# Computed surface energy and mean nearest-neighbour distance for films with (001) faces that contain germanium

Below are 8 films with (001) faces that contain germanium with their surface energy and mean nearest-neighbour distance. We computed them with PET-OMAD-S, using UPET.

```
crystal       crystal structure    film  surface energy (J/m²)  mean nearest-neighbour distance (Å)
GeTe(001)             rock salt   6.4 Å                  0.512                                2.691
BaPtGe(001)               P2_13  10.3 Å                  0.880                                2.637
MoGe2(001)               I4/mmm   4.1 Å                  1.627                                2.627
YGe3(001)                  Cmcm   3.9 Å                  0.981                                2.583
PtGe(001)                  Pnma  12.2 Å                  1.291                                2.494
Ru2SiGe(001)               P2_1   4.8 Å                  2.282                                2.400
CoGe(001)                 P2_13  11.6 Å                  1.487                                2.339
SiGeO4(001)             P-42_1m  16.7 Å                  2.522                                1.797
```

Across the table, the mean nearest-neighbour distance ranges from 1.797 Å for SiGeO4(001) to 2.691 Å for GeTe(001). Crystals with a higher surface energy mostly have a smaller mean nearest-neighbour distance. The trend fails for MoGe2(001) and PtGe(001). MoGe2(001) has the higher surface energy of the two, 1.627 J/m² against 1.291 J/m². Still, its mean nearest-neighbour distance is larger, at 2.627 Å against 2.494 Å.